**A comparison of density of states near the Fermi level and work function across films with (100) faces**

For 12 films with (100) faces, the density of states near the Fermi level and work function were calculated with PW91, using VASP, and the results are collected in the following table. The crystal structures had been relaxed beforehand with PBEsol.

```json
[
  {"crystal": "HfWTe8(100)", "crystal structure": "P422", "film": "19.4 Å", "DOS within 0.2 eV of the Fermi level (states/eV per atom)": 0.522, "work function (eV)": 4.86},
  {"crystal": "AlCuRu2(100)", "crystal structure": "Pmn2_1", "film": "6.5 Å", "DOS within 0.2 eV of the Fermi level (states/eV per atom)": 0.846, "work function (eV)": 4.83},
  {"crystal": "PdSe2(100)", "crystal structure": "Pa-3", "film": "9.5 Å", "DOS within 0.2 eV of the Fermi level (states/eV per atom)": 0.409, "work function (eV)": 4.80},
  {"crystal": "PdPtGe2(100)", "crystal structure": "Pmn2_1", "film": "9.1 Å", "DOS within 0.2 eV of the Fermi level (states/eV per atom)": 0.477, "work function (eV)": 4.75},
  {"crystal": "CoNiSiGe(100)", "crystal structure": "P2_1", "film": "4.5 Å", "DOS within 0.2 eV of the Fermi level (states/eV per atom)": 0.621, "work function (eV)": 4.62},
  {"crystal": "ZrCo2Si2(100)", "crystal structure": "I4/mmm", "film": "5.6 Å", "DOS within 0.2 eV of the Fermi level (states/eV per atom)": 1.021, "work function (eV)": 4.50},
  {"crystal": "NiGe(100)", "crystal structure": "Pnma", "film": "5.3 Å", "DOS within 0.2 eV of the Fermi level (states/eV per atom)": 0.624, "work function (eV)": 4.50},
  {"crystal": "W3Si5Ge(100)", "crystal structure": "Fmm2", "film": "9.1 Å", "DOS within 0.2 eV of the Fermi level (states/eV per atom)": 0.548, "work function (eV)": 4.40},
  {"crystal": "LuNi2B2C(100)", "crystal structure": "I4/mmm", "film": "5.1 Å", "DOS within 0.2 eV of the Fermi level (states/eV per atom)": 0.519, "work function (eV)": 4.27},
  {"crystal": "ScAu2(100)", "crystal structure": "I4/mmm", "film": "8.8 Å", "DOS within 0.2 eV of the Fermi level (states/eV per atom)": 0.554, "work function (eV)": 3.98},
  {"crystal": "TiCd(100)", "crystal structure": "P4/nmm", "film": "8.6 Å", "DOS within 0.2 eV of the Fermi level (states/eV per atom)": 1.073, "work function (eV)": 3.84},
  {"crystal": "Li4NiPdAs4(100)", "crystal structure": "C2/m", "film": "18.9 Å", "DOS within 0.2 eV of the Fermi level (states/eV per atom)": 0.202, "work function (eV)": 3.36}
]
```

The table offers no clear connection between the work function of a crystal and its density of states near the Fermi level.